**Crystals of space group Cmmm that contain sulfur: lattice parameter a and density**

With PBE in SIESTA 5.4.2, the lattice parameter a and density were calculated for 15 crystals of space group Cmmm that contain sulfur. The table collects the results. No calculation is needed for the mean atomic mass, which follows from the formula alone.

| crystal | a (Å) | density (g/cm³) | mean atomic mass (u) |
|---|---|---|---|
| Pb4Te3S | 7.872 | 8.11 | 155.5 |
| PtRuS4 | 7.669 | 6.35 | 70.7 |
| W3S8 | 7.827 | 5.83 | 73.5 |
| BiSbS2O2 | 7.460 | 5.79 | 71.1 |
| In4Te3S | 7.174 | 5.57 | 109.3 |
| WSnS4 | 8.231 | 5.39 | 71.8 |
| HfMoS4 | 8.480 | 5.33 | 67.1 |
| RuSnS4 | 8.141 | 4.55 | 58.0 |
| ZrMoS4 | 8.537 | 4.12 | 52.6 |
| VSO | 6.470 | 4.09 | 33.0 |
| SrLi2TaNbS7 | 6.936 | 4.02 | 50.0 |
| TiMoS4 | 8.282 | 3.89 | 45.3 |
| W2MoS9 | 9.127 | 3.70 | 62.7 |
| TiSnS4 | 8.414 | 3.67 | 49.1 |
| ZrTi3S8 | 8.418 | 3.29 | 40.9 |

The highest density in the table belongs to Pb4Te3S, at 8.11 g/cm³, and the lowest to ZrTi3S8, at 3.29 g/cm³. Sorting by density brings out a trend: the mean atomic mass is mostly higher where the density is higher, even if not in every case. Not every pair follows this. PtRuS4 has a higher density than In4Te3S, 6.35 g/cm³ against 5.57 g/cm³, yet its mean atomic mass is lower: 70.7 u against 109.3 u. The lower density of In4Te3S, despite heavier atoms than in PtRuS4, comes from the space each atom occupies. In In4Te3S this is 32.60 Å³, against 18.49 Å³ in PtRuS4. VSO and W2MoS9 form a further exception. The density of VSO, 4.09 g/cm³, is higher than the 3.70 g/cm³ of W2MoS9, whereas the mean atomic mass of VSO, 33.0 u, is lower than the 62.7 u of W2MoS9. W2MoS9 is the less dense of the two even though its atoms are heavier. The reason is that they take up more room, with a volume per atom of 28.15 Å³ against 13.40 Å³ for VSO. A single element is replaced by the next heavier one from the same group in this series, and the density grows each time: TiMoS4 3.89 g/cm³, ZrMoS4 4.12 g/cm³, HfMoS4 5.33 g/cm³. Densities here are usually slightly too low, because PBE gives volumes slightly larger than measured.